Table entries give the density and mean nearest-neighbour distance for 8 crystals of space group Pmmn. These values come from MACE-MPA-0 calculations carried out in MACE 0.3.16.

```json
[
  {"crystal": "Zr2HfN3", "density (g/cm³)": 9.257, "mean nearest-neighbour distance (Å)": 2.267},
  {"crystal": "CrNi3", "density (g/cm³)": 8.513, "mean nearest-neighbour distance (Å)": 2.487},
  {"crystal": "PdSi", "density (g/cm³)": 7.827, "mean nearest-neighbour distance (Å)": 2.505},
  {"crystal": "AlCo3", "density (g/cm³)": 7.383, "mean nearest-neighbour distance (Å)": 2.502},
  {"crystal": "SiGe2SnO8", "density (g/cm³)": 5.824, "mean nearest-neighbour distance (Å)": 1.864},
  {"crystal": "Cs3AuGe4", "density (g/cm³)": 4.857, "mean nearest-neighbour distance (Å)": 3.015},
  {"crystal": "Cs3AgGe4", "density (g/cm³)": 4.310, "mean nearest-neighbour distance (Å)": 3.030},
  {"crystal": "Cs3CuGe4", "density (g/cm³)": 4.282, "mean nearest-neighbour distance (Å)": 2.962}
]
```

The mean nearest-neighbour distance ranges from 1.864 Å for SiGe2SnO8 to 3.030 Å for Cs3AgGe4. In general, the mean nearest-neighbour distance falls as the density rises, though not in every case. CrNi3 and SiGe2SnO8 run against this tendency. CrNi3 has the higher density (8.513 g/cm³ against 5.824 g/cm³), yet its mean nearest-neighbour distance is larger (2.487 Å against 1.864 Å). Down the group, the mean nearest-neighbour distance does not change in one direction: Cs3CuGe4 2.962 Å, Cs3AgGe4 3.030 Å, Cs3AuGe4 3.015 Å.